Table of mean nearest-neighbour distance, work function and surface energy for films with (111) faces

Calculated values of mean nearest-neighbour distance, work function and surface energy are tabulated for 7 films with (111) faces. The method is r2SCAN and the program VASP 6.6.1.

| crystal | crystal structure | film | mean nearest-neighbour distance (Å) | work function (eV) | surface energy (J/m²) |
|---|---|---|---|---|---|
| YGa3(111) | Cu3Au type | 9.7 Å | 2.9032 | 3.91 | 0.964 |
| Cd3Ni(111) | Cu3Au type | 7.1 Å | 2.7996 | 4.39 | 0.660 |
| Ru2P(111) | antifluorite | 12.7 Å | 2.3717 | 4.73 | 1.897 |
| Cu3Pt(111) | Cu3Au type | 8.5 Å | 2.5744 | 4.97 | 1.609 |
| IrSi2(111) | fluorite | 13.1 Å | 2.4281 | 5.06 | 1.174 |
| CuAu3(111) | Cu3Au type | 6.9 Å | 2.7708 | 5.14 | 0.974 |
| Rh(111) | fcc | 8.8 Å | 2.6606 | 5.16 | 2.293 |

Crystals with a higher surface energy mostly have a smaller mean nearest-neighbour distance. Rh(111) and IrSi2(111) go against this: Rh(111) has the higher surface energy (2.293 J/m² against 1.174 J/m²), yet its mean nearest-neighbour distance is larger (2.6606 Å against 2.4281 Å). YGa3(111) has the largest mean nearest-neighbour distance in the table (2.9032 Å) and Ru2P(111) the smallest (2.3717 Å).